**Maximum shift of a host atom and defect formation energy of point defects in crystals that contain scandium**

The table lists maximum shift of a host atom and defect formation energy for 11 point defects in crystals that contain scandium, calculated with PET-OMat-S in UPET.

```
crystal      crystal structure                                                                 defect  max. shift of a host atom (Å)  defect formation energy (eV)
Sc3InN4                  Pm-3m                             N vacancy (next to 6 Sc), cell of 31 atoms                          0.073                          3.91
ScZr                      P3m1                             Sc vacancy (site 2 of 5), cell of 39 atoms                          0.117                          2.17
ScCu2N2Cl                P-6m2                                           Cl vacancy, cell of 23 atoms                          0.152                          1.16
Y3Sc2Al3O12              Ia-3d                                    Sc-on-Al antisite, cell of 80 atoms                          0.191                         -0.40
ScIn2N3                 Cmc2_1                             In vacancy (site 1 of 2), cell of 23 atoms                          0.215                          6.19
ScNbSi2O8                I-4m2                      Nb-on-Si antisite (site 1 of 2), cell of 36 atoms                          0.217                          2.62
Sc3Al2InN6                P4mm                                       N interstitial, cell of 49 atoms                          0.249                          5.72
Sc2BC2                  I4/mmm  B vacancy, −0.75% biaxial strain in the (001) plane, cell of 24 atoms                          0.309                          2.90
ScAlCS                    Pmm2                                           Sc vacancy, cell of 31 atoms                          0.389                          5.79
YScN2                     P3m1                                       N interstitial, cell of 37 atoms                          0.587                          2.53
MgSc2Ga2                P4/mbm                                      Ga interstitial, cell of 31 atoms                          0.645                          0.88
```

For the maximum shift of a host atom, the two ends of the table are the N vacancy in Sc3InN4 at 0.073 Å and the Ga interstitial in MgSc2Ga2 at 0.645 Å. The maximum shifts of a host atom do not follow the defect formation energies in any recognisable pattern.

Defects are neutral throughout, and each energy is for atoms exchanged with the pure elements.